# Calculated formation energy, volume per atom and density of states near the Fermi level, crystals of two elements

This entry records the formation energy, volume per atom and density of states near the Fermi level of 16 crystals of two elements. The values came from LDA calculations run in Quantum ESPRESSO.

```
crystal  structure  formation energy (eV/atom)  volume per atom (Å³)  DOS within 0.2 eV of the Fermi level (states/eV per atom)
ScSb     rock salt                      -1.030                 23.64                                                       0.18
PdSb     NiAs type                      -0.452                 19.76                                                       0.43
ZnSe     NiAs type                      -0.383                 17.89                                                       0.12
GaP      rock salt                      -0.064                 16.12                                                       0.52
TaRe          Cmmm                      -0.189                 15.60                                                       0.53
AuPt          R-3m                       0.024                 15.55                                                       0.59
NiSn     CsCl type                      -0.020                 15.24                                                       0.53
Ga4C         Pm-3m                       0.691                 15.22                                                       0.43
MnAs     NiAs type                      -0.166                 14.03                                                       0.92
MoP        WC type                      -0.786                 13.91                                                       0.38
AlRu       WC type                      -0.459                 13.43                                                       0.53
IrRu2         C2/c                      -0.055                 13.33                                                       0.76
Cu2Au    CdI2 type                       0.058                 13.15                                                       0.29
VSi2          Fddd                      -0.554                 12.19                                                       0.49
Ti2N         P-31m                      -1.602                 11.62                                                       0.82
MoO2      P4_2/mnm                      -2.308                 10.58                                                       0.29
```

Across these crystals, the density of states near the Fermi level showed no clear dependence on the volume per atom.